### Calculated band gaps of crystals of space group Cm

This table holds calculated band gaps for 7 crystals of space group Cm. The calculations used LDA as implemented in Quantum ESPRESSO. Structures: relaxed with PBE before these calculations. Mean atomic mass: from the formula, not computed.

| crystal | mean atomic mass (u) | band gap (eV) |
|---|---|---|
| Hf2CN | 96 | 0.00 |
| Nb2AsP | 73 | 0.00 |
| Cu2BrCl | 61 | 0.34 |
| CoNi6PdSi4Ge4 | 58 | 0.00 |
| In2Cd3SiO8 | 52 | 0.29 |
| BaSrTi2O6 | 42 | 2.28 |
| Al3BiO6 | 39 | 1.45 |

- Of the listed crystals, 3 contain oxygen. Their mean band gap is 1.34 eV, against 0.09 eV for the remainder.
- In most cases, the band gap is smaller where the mean atomic mass is higher.
- Compare Cu2BrCl and CoNi6PdSi4Ge4: mean atomic mass 61 u against 58 u, band gap 0.34 eV against 0.00 eV. Despite the higher mean atomic mass, Cu2BrCl has the larger band gap.